Results for crystals of space group R-3 that contain oxygen: density, lattice parameter c and mean nearest-neighbour distance

The table below collects the density, lattice parameter c and mean nearest-neighbour distance of 6 crystals of space group R-3 that contain oxygen, all of which were calculated with PBE+D3(BJ) in SIESTA.

```
crystal    density (g/cm³)    c (Å)  mean nearest-neighbour distance (Å)
ZnCdC2O6               4.7  15.5853                               1.4888
CaSnO3                 5.0  15.2565                               2.1289
CdSnO3                 6.9  14.9673                               2.1207
CaSnBi2O6              7.3  14.4547                               2.1943
GaInO3                 6.7  14.2284                               2.0126
MgSiO3                 3.7  13.5873                               1.8261
```

The mean nearest-neighbour distance and the density broadly move together in this set, so that crystals with a larger mean nearest-neighbour distance mostly show a higher density as well. An exception can be seen in CaSnO3 compared with CdSnO3, since CaSnO3 has a larger mean nearest-neighbour distance (2.1289 Å as opposed to 2.1207 Å) but a lower density (5.0 g/cm³ as opposed to 6.9 g/cm³). CaSnO3 and CdSnO3 have nearly the same mean nearest-neighbour distance, 2.1289 Å and 2.1207 Å, yet their values of density differ clearly, at 5.0 g/cm³ and 6.9 g/cm³. The largest mean nearest-neighbour distance in the table is found for CaSnBi2O6, namely 2.1943 Å, and the smallest for ZnCdC2O6, namely 1.4888 Å.